The table lists the band gap and maximum zone-centre phonon frequency without LO shift of 8 crystals of space group P3m1 that contain arsenic, as calculated with PBE+D3(BJ) in SIESTA.

| crystal | band gap (eV) | max. phonon at Γ, no LO shift (cm⁻¹) |
|---|---|---|
| Ga2InSbAs2 | 0.0 | 246.75 |
| Ga2SbAs | 0.0 | 254.75 |
| In2SbAs | 0.0 | 206.16 |
| MgCd2AsP | 0.2 | 231.27 |
| Al2SbAs | 0.4 | 364.21 |
| GaAlAs2 | 0.8 | 363.49 |
| Ga2AsP | 0.9 | 354.69 |
| Mg2AsCl | 1.4 | 355.67 |

Where the maximum zone-centre phonon frequency without LO shift is higher, the band gap is, as a rule, larger too. This tendency is not followed by Ga2SbAs and MgCd2AsP. Although Ga2SbAs has the higher maximum zone-centre phonon frequency without LO shift (254.75 cm⁻¹ against 231.27 cm⁻¹), its band gap is smaller (0.0 eV against 0.2 eV). The mean band gap amounts to 0.1 eV among the 4 crystals that contain antimony and to 0.8 eV among the rest.